## Crystals that contain calcium: density, volume per atom, transverse speed of sound and formation energy

We have now calculated the density, volume per atom, transverse speed of sound and formation energy for 11 crystals that contain calcium, using SevenNet-l3i5 in SevenNet, and the results are collected in the table.

```
crystal         structure  density (g/cm³)  volume per atom (Å³)  transverse speed of sound (km/s)  formation energy (eV/atom)
Ca2NbAlO6           Fm-3m              4.2                 11.69                              4.67                       -2.90
Ca2ZrTiO6            C2/m              4.2                 12.52                              4.42                       -3.17
SrCaHf2O4F4            Pm              6.6                 13.03                              2.78                       -3.58
CaZn5O6             P-4m2              4.9                 13.19                              2.17                       -1.63
CaSn2PbO6           Fm-3m              7.0                 13.75                              3.41                       -1.70
Ca2AgO3              C2/m              4.7                 14.05                              3.14                       -1.98
Ca2In2O5             Pmm2              4.5                 16.10                              2.69                       -2.09
Ca2Sc2As2C          P-6m2              3.4                 23.05                              2.72                       -0.65
CaMgGe       half-Heusler              2.9                 26.20                              3.05                       -0.50
Na3CaBiSe4          P-43m              3.6                 32.93                              1.36                       -0.85
BaCa5                C2/m              2.1                 45.30                              1.76                        0.01
```

At the top end of the transverse speed of sound column is Ca2NbAlO6 (4.67 km/s), and at the bottom end is Na3CaBiSe4 (1.36 km/s). As a rough rule here, the higher the transverse speed of sound, the smaller the volume per atom. A case that breaks the pattern is CaMgGe next to CaZn5O6. Its transverse speed of sound is higher, 3.05 km/s compared with 2.17 km/s, and still its volume per atom is larger, 26.20 Å³ compared with 13.19 Å³. If we take only the 7 crystals that contain oxygen, their mean transverse speed of sound is 3.33 km/s, while the rest of the table averages 2.22 km/s.

Not every crystal in this list is known to be makeable, and calculations like these cannot tell us. Some exist only on paper.